In the following table, 9 crystals that contain copper are compared by their Poisson's ratio, bulk modulus and elastic constant C33, each value calculated with SevenNet-l3i5 in SevenNet.

\begin{tabular}{lrrrr}
\hline
crystal & structure & Poisson's ratio & bulk modulus (GPa) & C33 (GPa) \\
\hline
Co2Cu & I4/mmm & 0.3422 & 191.79 & 240 \\
CoCuAgIr & P3m1 & 0.3415 & 174.90 & 266 \\
Cu3Ag2 & R-3m & 0.3772 & 114.70 & 172 \\
AlInCu2Se4 & P-3m1 & 0.3834 & 51.57 & 184 \\
YTaCu8Ag2 & R3m & 0.3715 & 130.77 & 185 \\
Al2CuHgO4 & P-6m2 & 0.3395 & 134.42 & 300 \\
Al3CuRh & P-3m1 & 0.3592 & 128.28 & 252 \\
Cu6AuSn & P4/mmm & 0.3939 & 131.55 & 156 \\
AlCuO2 & R-3m & 0.3154 & 171.68 & 519 \\
\hline
\end{tabular}

In most cases, a crystal with a higher Poisson's ratio has a lower elastic constant C33. AlInCu2Se4 and Cu3Ag2 run against this tendency: the Poisson's ratio of AlInCu2Se4 is higher (0.3834 against 0.3772), yet its elastic constant C33 is higher (184 GPa against 172 GPa). At one end of the range lies AlCuO2, with an elastic constant C33 of 519 GPa. At the other lies Cu6AuSn, with 156 GPa.